## Crystals of space group Pmma that contain zinc, formation energy, lattice parameter a and band gap

I calculated the formation energy, lattice parameter a and band gap of 6 crystals of space group Pmma that contain zinc with PBE in VASP, and the table below lists the results. Mean atomic masses follow from the formulas and are given here only for comparison.

| crystal | formation energy (eV/atom) | a (Å) | band gap (eV) | mean atomic mass (u) |
|---|---|---|---|---|
| ZnCdSiO4 | -1.6790 | 6.04 | 1.0 | 38.6 |
| MgZnSnO4 | -1.8883 | 6.04 | 1.3 | 38.9 |
| ZnGeSnO4 | -1.2917 | 6.27 | 0.0 | 45.8 |
| ZnCdSnO4 | -1.4095 | 6.27 | 0.4 | 51.5 |
| ZnCdPbO4 | -1.0924 | 6.37 | 0.0 | 64.1 |
| MgHfZn4 | -0.1711 | 5.26 | 0.0 | 77.4 |

On the whole, the formation energy is lower where the band gap is larger.